Each row holds one of 11 crystals that contain antimony. The columns give the mean nearest-neighbour distance and density, calculated with PBEsol in VASP 6.6.1.

| crystal | structure | mean nearest-neighbour distance (Å) | density (g/cm³) |
|---|---|---|---|
| AlSbO4 | I-4 | 1.78 | 3.079 |
| Ga2BSbP2 | I-4m2 | 2.26 | 4.804 |
| Ga5SbAs2P2 | I-4m2 | 2.43 | 4.997 |
| In12BiSb2As3P6 | P1 | 2.60 | 5.440 |
| Ru3Sb4 | C2/m | 2.63 | 9.591 |
| Al2In4Sb3As3 | Pmm2 | 2.63 | 5.186 |
| ScNi2Sb | Heusler | 2.67 | 8.030 |
| Y4BiSbS3 | P-6m2 | 2.79 | 5.375 |
| In2SbAs | P4/nmm | 2.82 | 7.039 |
| ScGeSbTe4 | P2 | 2.86 | 6.035 |
| InSb | Pmmn | 3.03 | 7.323 |

The mean nearest-neighbour distance ranges from 1.78 Å for AlSbO4 to 3.03 Å for InSb. As a rule, a larger mean nearest-neighbour distance comes with a higher density. The trend is clear but not strict. Against the trend, the density of ScGeSbTe4 is lower than that of Ru3Sb4, at 6.035 g/cm³ against 9.591 g/cm³. This holds although the mean nearest-neighbour distance of ScGeSbTe4 is larger, at 2.86 Å against 2.63 Å. The mean nearest-neighbour distance is almost equal for Al2In4Sb3As3 (2.63 Å) and ScNi2Sb (2.67 Å). The density is 5.186 g/cm³ for Al2In4Sb3As3 and 8.030 g/cm³ for ScNi2Sb.